# Results for crystals that contain iridium: elastic constant C33 and shear modulus

Calculations with PET-OMat-S in UPET 0.3.1 give the elastic constant C33 and shear modulus of 13 crystals that contain iridium. The table collects the results.

```
crystal      structure  C33 (GPa)  shear modulus (GPa)
Co3IrRu3          P3m1      437.6               131.90
AlCuIr2           P3m1      372.4                99.87
Co6Ir              R-3      346.6                93.13
Ga2IrRu         P4/mmm      333.1                86.98
Al3NiRhIr         P4mm      237.5                86.07
Al3CuIr           P3m1      284.1                72.97
CuAgIr            P3m1      262.7                64.97
Ag4PtIr3         P-6m2      266.3                60.99
Al6Co2NiIr3      P-3m1      349.4                51.19
Ni3Ag4Ir           R3m      218.1                49.21
Al6Co2AgIr3      P-3m1      267.6                47.59
NiIrSi4           R-3m      213.9                33.18
CeIrAs        P6_3/mmc      136.6                18.99
```

On the whole, the elastic constant C33 is higher where the shear modulus is higher. This is a tendency, not a law. Al3NiRhIr is an exception. Its shear modulus is higher than that of Al6Co2NiIr3 (86.07 GPa against 51.19 GPa). Yet its elastic constant C33, 237.5 GPa, is lower than that of Al6Co2NiIr3, 349.4 GPa.

The same holds for CuAgIr and Al6Co2AgIr3. The shear modulus of CuAgIr is 64.97 GPa, and that of Al6Co2AgIr3 is 47.59 GPa. Thus CuAgIr has the higher shear modulus. Its elastic constant C33 of 262.7 GPa is nevertheless lower than the 267.6 GPa of Al6Co2AgIr3. The shear modulus reaches its maximum for Co3IrRu3 and its minimum for CeIrAs. The two values are 131.90 GPa and 18.99 GPa.